This table gives calculated values of formation energy and bulk modulus for 7 crystals that contain gallium. The calculations were done with PBE in Quantum ESPRESSO 7.5.

| crystal | formation energy (eV/atom) | bulk modulus (GPa) |
|---|---|---|
| YGa2N3 (P-3m1) | −0.46 | 176.3 |
| GaInP2 (P3m1) | −0.29 | 63.5 |
| GaInAs2 (P-4m2) | −0.28 | 53.9 |
| GaIn2As3 (P3m1) | −0.25 | 51.4 |
| Ga2InN3 (P6_3mc) | −0.21 | 149.9 |
| Ga3BiAs2 (I-4m2) | −0.18 | 50.0 |
| LiGa2 (fluorite) | −0.03 | 35.1 |

The highest formation energy in this table is that of LiGa2, −0.03 eV/atom, while the lowest is that of YGa2N3, −0.46 eV/atom. In most cases, a crystal whose bulk modulus is higher has a lower formation energy. Compared with GaInAs2, Ga2InN3 has the higher bulk modulus (149.9 GPa against 53.9 GPa), yet its formation energy of −0.21 eV/atom is higher than the −0.28 eV/atom of GaInAs2.